This table lists the degree of spin polarisation near the Fermi level, maximum atomic spin moment and mean nearest-neighbour distance of 9 crystals that contain ruthenium. All values were calculated with PBEsol in GPAW.

| crystal | degree of spin polarisation (%) | max. spin moment of an atom (μB) | mean nearest-neighbour distance (Å) |
|---|---|---|---|
| CoRuSi (half-Heusler) | 0.56 | 0.890 | 2.36 |
| Ru6GeSn (R-3m) | 1.44 | 0.679 | 2.53 |
| CoNi2Ru (F-43m) | 2.68 | 1.701 | 2.46 |
| AgRu (P4/mmm) | 3.18 | 0.001 | 2.62 |
| Ru3Si (Fm-3m) | 7.77 | 0.943 | 2.58 |
| CoNiRu2 (Cm) | 17.17 | 0.950 | 2.52 |
| SrCaRu2O6 (Imm2) | 18.52 | 1.218 | 2.05 |
| ZrMn2Ru4Mo (R-3m) | 58.31 | 3.257 | 2.60 |
| ScRuBi2O6 (R3) | 90.79 | 0.736 | 2.10 |

Now compare mean nearest-neighbour distance and maximum atomic spin moment. In this table there is no clear relation between them. AgRu and ZrMn2Ru4Mo have nearly equal mean nearest-neighbour distance, 2.62 Å and 2.60 Å. Yet for AgRu the maximum atomic spin moment is 0.001 μB, and for ZrMn2Ru4Mo it is 3.257 μB.